# Point defects in crystals that contain yttrium: change in volume per atom and density of states near the Fermi level

For 14 point defects in crystals that contain yttrium, the change in volume per atom and density of states near the Fermi level were calculated with PBEsol in VASP. The results are listed in the table below.

| crystal | crystal structure | defect | change in volume (%) | DOS within 0.4 eV of the Fermi level (states/eV per atom) |
|---|---|---|---|---|
| YB2C2 | P4/mbm | Cl-doped, cell of 40 atoms | 4.23 | 0.2 |
| YOs2 | P6_3/mmc | 25% Hf | -1.85 | 0.9 |
| YIr2Si2 | P4/nmm | 25% Zn | 2.36 | 0.5 |
| YAl3 | Cu3Au type | Pb-doped, cell of 32 atoms | 1.82 | 0.3 |
| YNi2Si2 | I4/mmm | 25% Cu | 1.14 | 0.5 |
| LiYCu4 | F-43m | Cd-doped, cell of 24 atoms | 3.14 | 0.5 |
| Y2Al3SiSn | Cm | Sb-doped, cell of 28 atoms | -0.01 | 0.3 |
| YCo5 | P6/mmm | 6.67% Zn | 0.95 | 1.3 |
| YSb | rock salt | Se-doped, cell of 32 atoms | -1.09 | 0.2 |
| LaY2 | P-6m2 | 25% Ca | 3.25 | 1.7 |
| YRu3B2 | P6/mmm | Hf-doped, cell of 36 atoms | -0.63 | 0.6 |
| YSc7N8 | C2/m | 12.5% O | -0.50 | 0.1 |
| YSc5N6 | P-3m1 | Ca-doped, cell of 36 atoms | 1.50 | 0.1 |
| YSc2N3 | Fmmm | 25% Zr, −2.25% biaxial strain in the (110) plane | -0.08 | 0.1 |

Here the density of states near the Fermi level and the change in volume per atom do not vary together in any recognizable way. The change in volume per atom is largest for Cl-doped YB2C2 (4.23 %) and smallest for YOs2 with 25% Hf (-1.85 %).